**Computed ionisation energy, electron affinity and minimum direct gap of films with (10-10) faces**

Here are ionisation energy, electron affinity and minimum direct gap for 15 films with (10-10) faces. The calculations used r2SCAN and were carried out in VASP 6.6.1. The structures used here come from an earlier relaxation with PBEsol.

| crystal | crystal structure | film | ionisation energy (eV) | electron affinity (eV) | minimum direct gap (eV) |
|---|---|---|---|---|---|
| LuF3(10-10) | P-3m1 | 16.5 Å | 9.5 | 1.6 | 8.02 |
| ScAl2N3(10-10) | – | 8 Å, Sc at the surface | 3.7 | 1.7 | 2.08 |
| CaLiP(10-10) | P-62m | 6.0 Å | 3.1 | 2.1 | 1.02 |
| MgO(10-10) | wurtzite | 11.4 Å | 5.7 | 2.2 | 3.62 |
| AlN(10-10) | wurtzite | 10.8 Å | 5.9 | 2.7 | 3.26 |
| KSnAs(10-10) | – | 7 Å, As at the surface | 3.3 | 2.7 | 0.74 |
| K2Sn2SbAs(10-10) | – | 7 Å, Sb at the surface | 3.5 | 3.0 | 0.64 |
| Sc2InN3(10-10) | P-3m1 | 11.2 Å | 3.7 | 3.3 | 0.49 |
| InP(10-10) | wurtzite | 3.6 Å | 5.4 | 3.3 | 2.11 |
| InSb(10-10) | wurtzite | 4.0 Å | 5.0 | 3.6 | 1.69 |
| AlAs(10-10) | wurtzite | 10.4 Å | 5.6 | 3.7 | 2.04 |
| GaN(10-10) | wurtzite | 11.0 Å | 5.9 | 3.9 | 1.97 |
| LiSbTe2(10-10) | P-3m1 | 7.4 Å | 5.2 | 4.0 | 1.16 |
| SiGe5C6(10-10) | P31m | 14.3 Å | 4.6 | 4.2 | 0.86 |
| SnO2(10-10) | P3_121 | 10.6 Å | 8.0 | 6.3 | 1.75 |

Where the minimum direct gap is larger, the ionisation energy is usually higher too. InP(10-10) and SnO2(10-10) are one exception to this. The minimum direct gap of InP(10-10) is larger (2.11 eV against 1.75 eV). Its ionisation energy is lower (5.4 eV against 8.0 eV). A further case runs against the tendency. For ScAl2N3(10-10), the minimum direct gap is 2.08 eV, and for LiSbTe2(10-10) it is 1.16 eV. The ionisation energy of ScAl2N3(10-10) is lower, at 3.7 eV compared to 5.2 eV for LiSbTe2(10-10). The minimum direct gap ranges from 0.49 eV for Sc2InN3(10-10) to 8.02 eV for LuF3(10-10).